A table of 18 crystals that contain indium is given below, with the density, effective electron mass, formation energy and mean nearest-neighbour distance of each. These quantities were computed with LDA, and CP2K was used for the calculations.

```
crystal         structure  density (g/cm³)  electron mass (mₑ)  formation energy (eV/atom)  mean nearest-neighbour distance (Å)
In6AsP5             P-4m2              5.0               0.027                       -0.21                                 2.54
AlGa2InAs4             Pm              5.1               0.036                       -0.33                                 2.45
AlGaInAs3              Cm              5.1               0.040                       -0.34                                 2.46
Al4GaIn3As8          Amm2              4.8               0.061                       -0.36                                 2.47
In2NCl             Pmn2_1              5.6               0.226                       -0.36                                 2.33
ScIn3O6                Cm              6.4               0.254                       -2.26                                 2.06
AlGa2InO6              R3              6.3               0.260                       -2.32                                 1.92
ZnAlInO4             Imma              5.9               0.265                       -2.28                                 1.96
Y5InN6               C2/m              6.5               0.267                       -1.80                                 2.36
Al3In2BN6              Cm              5.1               0.288                       -1.00                                 1.82
ScAl2InN4            P3m1              4.5               0.308                       -1.35                                 1.95
Sc2Al6Ga3InP12         P1              3.1               0.338                       -0.56                                 2.36
Al2In3P5             Imm2              4.0               0.352                       -0.38                                 2.41
YInO3                 R3c              6.3               0.385                       -2.83                                 2.14
ScInO3               C2/m              5.6               0.419                       -2.79                                 2.03
ScIn3Cu4O8           C2/m              6.1               0.521                       -1.61                                 1.90
ScIn2Cu3O6           C2/m              5.9               0.622                       -1.71                                 1.90
ScTiInSiO7             P1              4.3               0.894                       -3.05                                 1.77
```

In general, the mean nearest-neighbour distance tends to be smaller where the effective electron mass is larger. This is a tendency, not a strict rule. Not all crystals follow the trend, as Al2In3P5 and AlGa2InO6 show. The effective electron mass is larger for Al2In3P5 (0.352 mₑ versus 0.260 mₑ), but the mean nearest-neighbour distance of Al2In3P5, 2.41 Å, is larger than that of AlGa2InO6, 1.92 Å. A second case of this kind is given by ScInO3 and Al3In2BN6. The effective electron mass is 0.419 mₑ for ScInO3 and 0.288 mₑ for Al3In2BN6, so it is larger for ScInO3. The mean nearest-neighbour distance, however, is 2.03 Å for ScInO3 and 1.82 Å for Al3In2BN6, which means that it is larger for ScInO3.